Mean nearest-neighbour distance and transverse speed of sound in crystals that contain mercury

Using PBEsol as implemented in the unnamed code, the mean nearest-neighbour distance and transverse speed of sound were computed for 10 crystals that contain mercury. The table summarizes these values.

```
crystal      structure  mean nearest-neighbour distance (Å)  transverse speed of sound (km/s)
Y4GaAgHg2         R-3m                                3.111                               1.9
Cu2HgSiTe4       I-42m                                2.578                               1.9
ZnHgSeS            R3m                                2.402                               1.8
ZnHgSe2         Pna2_1                                2.491                               1.7
MgHg3S4           P3m1                                2.509                               1.6
ZnCdHgTe3         P3m1                                2.719                               1.6
AlAgHg2Se4       I-42m                                2.497                               1.5
ZnHg3Te2Se2         Cm                                2.610                               1.5
CdHg2Se2S       Cmc2_1                                2.570                               1.4
Hg4SeS3           P3m1                                2.557                               1.4
```

Knowing the transverse speed of sound of a crystal in this table does not allow a reliable guess at its mean nearest-neighbour distance. Grouping the table shows a difference in transverse speed of sound: a mean of 1.6 km/s for the 6 crystals that contain selenium, and 1.8 km/s for the rest.